**Computed Poisson's ratio, lattice parameter a, maximum zone-centre phonon frequency without LO shift and longitudinal speed of sound of crystals with the cubic perovskite structure**

Values of Poisson's ratio, lattice parameter a, maximum zone-centre phonon frequency without LO shift and longitudinal speed of sound were calculated for 15 crystals with the cubic perovskite structure using PET-MAD-S 1.6 in UPET 0.3.1 and are tabulated here.

```
crystal	Poisson's ratio	a (Å)	max. phonon at Γ, no LO shift (cm⁻¹)	longitudinal speed of sound (km/s)
RbPbI3	0.326	6.32	85.41	2.395
KTaO3	0.234	3.99	486.53	6.963
PbTiO3	0.268	3.93	478.82	6.071
SrNbO3	0.295	4.04	638.95	7.142
ZnTlF3	0.325	4.12	361.10	3.997
SrTiO3	0.232	3.91	521.66	8.017
TlHgCl3	0.350	5.25	244.14	2.977
SrHfO3	0.238	4.12	588.50	6.421
RbHgCl3	0.330	5.29	234.84	3.337
BaNaF3	0.238	4.20	491.44	4.864
NaMoSe3	0.466	4.99	192.51	3.939
AgWO3	0.339	3.89	621.80	6.133
SrZrO3	0.252	4.14	556.75	7.313
BaTiO3	0.224	3.99	458.62	7.278
BaZrO3	0.233	4.20	484.78	6.782
```

Crystals with a higher longitudinal speed of sound tend to have a lower Poisson's ratio, though not without exception. The tendency does not hold for SrZrO3 and BaZrO3. Although SrZrO3 has a higher longitudinal speed of sound (7.313 km/s against 6.782 km/s), its Poisson's ratio is higher (0.252 against 0.233).